The calculations used PBE as implemented in VASP. They were carried out for 6 crystals of space group R3m. The table gives the resulting static permittivity and electronic permittivity. The mean atomic mass was taken from the formula. The calculations do not affect it.

\begin{tabular}{lrrr}
\hline
crystal & static relative permittivity & electronic relative permittivity & mean atomic mass (u) \\
\hline
KIO3 & 9.4 & 3.5 & 43 \\
MgCdSeS & 8.6 & 5.3 & 62 \\
Si2GeN4 & 13.8 & 5.8 & 26 \\
Al7As5P2 & 11.2 & 9.1 & 45 \\
YSc2GaN4 & 58.4 & 10.3 & 38 \\
HfSiC2 & 16.7 & 11.9 & 58 \\
\hline
\end{tabular}

Crystals with a higher static permittivity mostly have a higher electronic permittivity as well. An exception appears with KIO3 and MgCdSeS. With 9.4, KIO3 has the higher static permittivity, while MgCdSeS has 8.6. The electronic permittivity of KIO3, 3.5, is lower than the 5.3 of MgCdSeS. The highest static permittivity in the table belongs to YSc2GaN4, with 58.4. The lowest belongs to MgCdSeS, with 8.6.